Crystals of four elements with their computed shear modulus, mean nearest-neighbour distance and transverse speed of sound

Listed are 18 crystals of four elements together with their shear modulus, mean nearest-neighbour distance and transverse speed of sound. The numbers come from calculations with SevenNet-0, run in SevenNet.

```
crystal     structure  shear modulus (GPa)  mean nearest-neighbour distance (Å)  transverse speed of sound (km/s)
Li2NbVO6         Amm2                   17                               1.8484                             2.363
HfMoCN          I-4m2                   90                               2.1537                             2.855
Hf2TaWC4         C2/m                  109                               2.2376                             2.820
CoPt2RuSi4         Pm                   45                               2.4004                             2.127
SiGe4SnN8         R3m                  116                               1.9213                             4.328
HfSiGe2O8        Pmmm                  112                               1.8850                             4.138
LaYCu2O4         C2/m                   26                               1.9565                             2.238
SiGeSn2O8        C2/m                  108                               1.8835                             4.228
K2TaNbO6        Fm-3m                  107                               2.1847                             4.351
ZrHfAl4C5         R3m                  103                               2.0917                             4.330
Ni2PdPtGe4         Pm                   27                               2.4163                             1.665
CoCuAuSn         Pmmm                   17                               2.7022                             1.214
LiSn2BiO6          R3                   53                               2.1163                             2.745
Ba3ZrNb2O9       Cmmm                   74                               2.2448                             3.424
LiGe2BiO6      P4/mmm                   91                               2.0374                             3.616
TaAlPb2O6       Fm-3m                   81                               2.1261                             2.909
Lu2AlGaO6          Cm                   56                               1.9348                             2.740
LiSc2NbO6          Pm                   27                               1.9804                             2.817
```

Looking down the table, you will see that a higher transverse speed of sound mostly comes with a higher shear modulus, although not in every case. There are exceptions, Hf2TaWC4 among them. Its shear modulus (109 GPa) is higher than that of LiGe2BiO6 (91 GPa), while its transverse speed of sound (2.820 km/s) is lower than that of LiGe2BiO6 (3.616 km/s). Although the shear modulus of Hf2TaWC4 (109 GPa) nearly matches that of SiGeSn2O8 (108 GPa), the transverse speed of sound of Hf2TaWC4 is 2.820 km/s, well away from the 4.228 km/s of SiGeSn2O8. A word of caution: whether all of these crystals can be made is not something these calculations show. Some of them have never left the paper.